This table gives 9 point defects in crystals that contain selenium and their maximum shift of a host atom and outward shift of the neighbours. All values come from CHGNet 0.3.0 calculations run in the chgnet package.

<table>
<tr><th>crystal</th><th>crystal structure</th><th>defect</th><th>max. shift of a host atom (Å)</th><th>mean outward shift of neighbours (Å)</th></tr>
<tr><td>TaMoSe2S2</td><td>–</td><td>Mo-on-Se antisite, sheet, cell of 36 atoms</td><td>0.943</td><td>0.4</td></tr>
<tr><td>Ga2CdSe4</td><td>I-4</td><td>Cd-on-Ga antisite (site 2 of 2), cell of 35 atoms</td><td>0.218</td><td>0.2</td></tr>
<tr><td>ZnCd3SeS3</td><td>R3m</td><td>Cd-on-Zn antisite, cell of 32 atoms</td><td>0.181</td><td>0.2</td></tr>
<tr><td>Bi4Te3Se3</td><td>–</td><td>Te vacancy (3-fold site), sheet, cell of 19 atoms</td><td>0.258</td><td>0.1</td></tr>
<tr><td>Zn2Cd4Se5S</td><td>P3m1</td><td>Se vacancy (site 3 of 5), cell of 35 atoms</td><td>0.213</td><td>0.0</td></tr>
<tr><td>ZrHf2Se3S3</td><td>–</td><td>Zr-on-Hf antisite (next to 2 S and 4 Se), sheet, cell of 27 atoms</td><td>0.043</td><td>0.0</td></tr>
<tr><td>SnPb2Se3</td><td>P-3m1</td><td>Sn vacancy, cell of 23 atoms</td><td>0.121</td><td>0.0</td></tr>
<tr><td>ZnCd3Se2S2</td><td>P3m1</td><td>Zn-on-Cd antisite (next to 1 S and 3 Se), cell of 32 atoms</td><td>0.229</td><td>−0.2</td></tr>
<tr><td>Zn6TeSeS4</td><td>P3m1</td><td>Zn vacancy (site 4 of 6), cell of 35 atoms</td><td>0.297</td><td>−0.2</td></tr>
</table>

The smallest maximum shift of a host atom is found for the Zr-on-Hf antisite in ZrHf2Se3S3, with 0.043 Å. The largest is found for the Mo-on-Se antisite in TaMoSe2S2, with 0.943 Å. No clear link between the outward shift of the neighbours and the maximum shift of a host atom appears in these data.